Computed degree of spin polarisation near the Fermi level and lattice parameter c for crystals of space group Pm that contain germanium

Below are 9 crystals of space group Pm that contain germanium with their degree of spin polarisation near the Fermi level and lattice parameter c, calculated with PBEsol using VASP.

```
crystal	degree of spin polarisation (%)	c (Å)
CoRu3Si3Ge	0	6.2905
CoIr5Si2Ge	1	6.1203
Co2Ru2Si3Ge	2	6.1220
VPdPt2Si2Ge2	4	6.2870
Co4Si3Ge	13	5.9803
VNi2Pd3SiGe2	18	6.2722
Co3IrSi3Ge	22	6.1023
Co3Ni3Si2Ge	33	5.9123
Co3Pd3Si2Ge	45	5.9889
```

- Where the lattice parameter c is larger, the degree of spin polarisation near the Fermi level is usually lower.
- The tendency does not hold for VPdPt2Si2Ge2 and CoIr5Si2Ge. With 6.2870 Å, VPdPt2Si2Ge2 has a larger lattice parameter c than CoIr5Si2Ge (6.1203 Å), while its degree of spin polarisation near the Fermi level, 4 %, is higher than that of CoIr5Si2Ge (1 %).
- The degree of spin polarisation near the Fermi level is highest for Co3Pd3Si2Ge (45 %) and lowest for CoRu3Si3Ge (0 %).